**Heat capacity at 300 K, effective electron mass and transverse speed of sound of crystals of space group Pm-3m that contain chlorine**

Below are the heat capacity at 300 K, effective electron mass and transverse speed of sound of 10 crystals of space group Pm-3m that contain chlorine. All values were calculated with PBEsol using VASP.

```
crystal   isobaric heat capacity at 300 K (J/(K·mol of atoms))  electron mass (mₑ)  transverse speed of sound (km/s)
K4H3Cl                                                      22               0.522                             2.587
BaSr3Cl8                                                    25               0.575                             2.062
Ba3SrCl8                                                    25               0.613                             1.942
K4HCl3                                                      25               0.962                             2.324
Na4Br3Cl                                                    26               0.325                             2.055
K4BrCl3                                                     26               0.419                             2.049
Rb4BrCl3                                                    26               0.405                             1.627
CsK3Cl4                                                     26               0.440                             1.892
K4ICl3                                                      26               0.408                             1.892
Rb4ICl3                                                     27               0.398                             1.535
```

- K4HCl3 comes out on top for effective electron mass with 0.962 mₑ, while Na4Br3Cl sits at the bottom with 0.325 mₑ.
- On the whole, the heat capacity at 300 K goes down as the effective electron mass goes up, although some crystals may not fit the trend.
- The trend does not hold for Ba3SrCl8 compared with K4H3Cl. With 0.613 mₑ against 0.522 mₑ, Ba3SrCl8 has the larger effective electron mass, but its heat capacity at 300 K of 25 J/(K·mol of atoms) is higher than that of K4H3Cl, which is 22 J/(K·mol of atoms).